For 14 crystals that contain lithium I calculated the density and mean nearest-neighbour distance with PET-OMAD-S+D3(BJ), using UPET 0.3.1, and collected the results in the table below. The mean atomic mass column needs no calculation at all, since the formula fixes it.

| crystal | structure | mean atomic mass (u) | density (g/cm³) | mean nearest-neighbour distance (Å) |
|---|---|---|---|---|
| Li3ClO | Pm-3m | 14.5 | 2.232 | 2.04 |
| Li8SiO6 | P6_3cm | 12.0 | 2.336 | 1.82 |
| LiF | rock salt | 13.0 | 2.788 | 1.98 |
| LiBO2 | I-42d | 12.4 | 2.941 | 1.59 |
| LiBr | wurtzite | 43.4 | 3.111 | 2.47 |
| KLi4NbO5 | P-1 | 21.8 | 3.526 | 1.95 |
| Li2ScRhO4 | P-3m1 | 28.2 | 3.999 | 1.83 |
| Li2Zn2AsP | P-4m2 | 41.8 | 4.534 | 2.44 |
| Li2MgSb2O7 | I4/mmm | 32.8 | 4.834 | 2.01 |
| NaLiTa2S6 | R32 | 58.4 | 5.060 | 2.41 |
| LiInCd2Se4 | I-42m | 82.8 | 5.304 | 2.52 |
| Li2NbBiO6 | R-3 | 41.2 | 6.244 | 1.95 |
| SrLiHfBiO6 | F-43m | 57.8 | 7.087 | 2.20 |
| LiTaO3 | R3c | 47.2 | 7.654 | 1.93 |

Looking down the columns, crystals with a higher density usually also show a higher mean atomic mass. Li2MgSb2O7 and LiBr go against the trend. The density is higher for Li2MgSb2O7 (4.834 g/cm³ versus 3.111 g/cm³), but the mean atomic mass of Li2MgSb2O7 (32.8 u) is lower than that of LiBr (43.4 u). Why is LiBr less dense than Li2MgSb2O7 when its atoms are heavier? Each atom takes up more space, 23.2 Å³ against 11.3 Å³, and that more than makes up for the extra mass. In this set, LiTaO3 has the highest density, 7.654 g/cm³, and Li3ClO the lowest, 2.232 g/cm³.